# Data set: crystals of space group P6_3/mmc that contain nickel and their maximum atomic spin moment, density, volume per atom and band gap

The table lists 8 crystals of space group P6_3/mmc that contain nickel together with their maximum atomic spin moment, density, volume per atom and band gap. All values were calculated with PBE in VASP.

```
crystal  max. spin moment of an atom (μB)  density (g/cm³)  volume per atom (Å³)  band gap (eV)
Ni3W2Si                              0.00            12.88                  12.2           0.00
Ni2Pd                                0.79             9.69                  12.8           0.00
LaZnNi2                              0.00             8.02                  16.6           0.00
NiAgO2                               0.72             7.05                  11.7           0.00
RbNiI3                               1.26             4.56                  38.2           0.39
RbNiBr3                              1.39             4.16                  30.6           0.82
RbNiF3                               1.65             3.99                  16.7           1.54
RbNiCl3                              1.46             3.19                  26.1           1.13
```

The mean band gap depends on the group. It is 0.97 eV for the 4 crystals that contain rubidium. It is 0.00 eV for those that do not. Compare any two crystals in the table. In most cases, the one with the larger maximum atomic spin moment also has the larger band gap.

Keep in mind that PBE tends to give band gaps below the measured values.